Crystals that contain sulfur: minimum direct gaps

Below are minimum direct gaps of 12 crystals that contain sulfur, calculated with PBEsol+D3(BJ) using GPAW 26.7.0. The structures were relaxed with PBE+D3(BJ) beforehand. Mean atomic mass comes straight from the formula, not from the calculations.

```
crystal      structure  minimum direct gap (eV)  mean atomic mass (u)
SiS2            P2_1/c                      3.0                    31
As2S3              P-1                      1.7                    49
BiSI              Pnma                      1.7                   123
As2S3           P2_1/c                      1.7                    49
GaS           P6_3/mmc                      1.5                    51
Ga4Se3S             Pm                      0.9                    68
SbSeS             C2/m                      0.8                    78
Sn2SeS3         Pmc2_1                      0.7                    69
InS           P6_3/mmc                      0.7                    73
Ga2In6Se5S3         Pm                      0.5                    82
Bi2SeS2             Pm                      0.4                   112
As2Te2S            R3m                      0.3                    87
```

At 3.0 eV, the minimum direct gap of SiS2 is the largest here. The minimum direct gap of As2Te2S, 0.3 eV, is the smallest. The minimum direct gap and the mean atomic mass tend to move in opposite directions: larger minimum direct gap, lower mean atomic mass. One exception is BiSI. Its minimum direct gap is larger than that of Sn2SeS3 (1.7 eV vs 0.7 eV), but its mean atomic mass is higher (123 u vs 69 u). Mean minimum direct gap: 0.7 eV for the 5 crystals that contain selenium, 1.5 eV for the others.